### Calculated mean nearest-neighbour distance and density of crystals that contain tungsten

The mean nearest-neighbour distance and density of 10 crystals that contain tungsten were computed at the SCAN level with VASP. The table below gives the results.

```
crystal        structure  mean nearest-neighbour distance (Å)  density (g/cm³)
NiW3          Cu3Au type                                2.717            17.86
NbW2         cubic Laves                                2.781            14.88
W3Mo2N5            P-6m2                                2.165            13.34
Nb2W2Mo           I4/mmm                                2.744            13.15
Ti2W3N5            P-6m2                                2.148            12.00
ZrWC                P3m1                                2.188            11.13
W2Mo2Si5Ge3           Pm                                2.585             9.15
WP2             P6_3/mmc                                2.241             8.31
Ba2WMoO8             I-4                                1.938             5.67
BeWO4              F-43m                                1.637             3.58
```

NbW2 had the largest mean nearest-neighbour distance, at 2.781 Å, and BeWO4 the smallest, at 1.637 Å. Crystals with a larger mean nearest-neighbour distance mostly had a higher density as well. An exception appeared between W2Mo2Si5Ge3 and W3Mo2N5. The mean nearest-neighbour distance was 2.585 Å for W2Mo2Si5Ge3 and 2.165 Å for W3Mo2N5, but the density was 9.15 g/cm³ and 13.34 g/cm³, so the density of W2Mo2Si5Ge3 was lower.